Listed below are the lattice parameter b, formation energy and mean nearest-neighbour distance of 8 crystals of space group Pm that contain silicon, as calculated with PBEsol using GPAW.

```
crystal      b (Å)  formation energy (eV/atom)  mean nearest-neighbour distance (Å)
Ti4W3MoSi8   3.941                      -0.459                                2.494
V2W2Si5Ge3   4.542                      -0.334                                2.555
Zr2Ti2Si3Ge  3.724                      -0.879                                2.548
Si3Ge2SnN8   3.056                      -0.521                                1.783
Ti3VSi4      3.619                      -0.741                                2.452
NiPd4PtSi3   3.372                      -0.656                                2.417
ZrHf2IrSi4   3.834                      -0.710                                2.551
ZrNb2IrSi4   3.830                      -0.604                                2.516
```

- The lattice parameters b and mean nearest-neighbour distances in the table are broadly correlated: crystals with a larger lattice parameter b mostly show a larger mean nearest-neighbour distance.
- This trend is not followed by Ti4W3MoSi8 and Zr2Ti2Si3Ge. For Ti4W3MoSi8, the lattice parameter b is 3.941 Å and the mean nearest-neighbour distance is 2.494 Å, while for Zr2Ti2Si3Ge they are 3.724 Å and 2.548 Å. Thus the lattice parameter b of Ti4W3MoSi8 is larger, but its mean nearest-neighbour distance is smaller.
- Of the crystals listed, V2W2Si5Ge3 has the largest lattice parameter b (4.542 Å) and Si3Ge2SnN8 the smallest lattice parameter b (3.056 Å).